# How crystals of three elements compare: net spin moments per atom

We calculated the net spin moments per atom of 15 crystals of three elements. The method was LDA, and the program was GPAW. The results fill the table below. The atom positions and cell shapes come from an earlier relaxation with PBE. The mean atomic mass is not a calculated result. It follows directly from each formula.

| crystal | mean atomic mass (u) | net moment per atom (μB) |
|---|---|---|
| Fe2CoPd (P2/m) | 69.26 | 1.85 |
| FeCoNi (P2/m) | 57.82 | 1.60 |
| Mn2ZnPt (P4mm) | 92.58 | 1.60 |
| Mn2FeTe3 (R32) | 91.42 | 1.57 |
| Co10NiCu (P3m1) | 59.30 | 1.37 |
| LaFeO3 (P3m1) | 48.55 | 1.00 |
| MoSO (half-Heusler) | 48.00 | 0.66 |
| TaCrC2 (R-3m) | 64.24 | 0.35 |
| NbVO4 (Imm2) | 34.64 | 0.32 |
| VAl3O6 (R3) | 22.79 | 0.20 |
| NiCu3Pt2 (P-3m1) | 106.58 | 0.13 |
| Co2SiGe (P2_1/m) | 54.65 | 0.02 |
| V2PBr (Amm2) | 53.19 | 0.00 |
| GaCuO2 (P3m1) | 41.32 | 0.00 |
| CsMnI3 (P6_3/mmc) | 113.71 | 0.00 |

The 4 crystals that contain iron have a mean net spin moment per atom of 1.51 μB. The others average 0.42 μB. The net spin moment per atom and the mean atomic mass vary here without a clear connection.